For 17 crystals of three elements, the density and mean nearest-neighbour distance were calculated with r2SCAN+D3(BJ)+SOC using the unnamed code. The results are collected in the following table.

| crystal | density (g/cm³) | mean nearest-neighbour distance (Å) |
|---|---|---|
| ScSiSe3 (P-31m) | 4.24 | 2.3658 |
| GaIn3P4 (Cm) | 4.66 | 2.4480 |
| WMoS4 (P-3m1) | 6.30 | 2.4021 |
| Mg4Se3S (R3m) | 3.05 | 2.5116 |
| PdTeSe (P-3m1) | 7.81 | 2.6056 |
| Cu3SbS4 (I-42m) | 4.81 | 2.2924 |
| CsOs2O6 (Fd-3m) | 7.78 | 2.0441 |
| PdTeSe (P3m1) | 7.91 | 2.6093 |
| Ba2SrO3 (Cmcm) | 5.95 | 2.6187 |
| LaRhSi (P2_13) | 6.97 | 2.5865 |
| HfMoN2 (P-6m2) | 11.78 | 2.1842 |
| ScSiTe3 (P-31m) | 4.97 | 2.5555 |
| ZrHfSe4 (P-4m2) | 6.88 | 2.6583 |
| Hf2SeS3 (Cm) | 6.37 | 2.5569 |
| WSeS (C2/m) | 8.45 | 2.4423 |
| ScSiS3 (P-31m) | 2.65 | 2.2340 |
| Mg2TeSe (I-42d) | 3.62 | 2.6248 |

The largest mean nearest-neighbour distance in the table belongs to ZrHfSe4 (2.6583 Å), whereas the smallest mean nearest-neighbour distance is found for CsOs2O6 (2.0441 Å). Within this set, the mean nearest-neighbour distance shows no evident dependence on the density.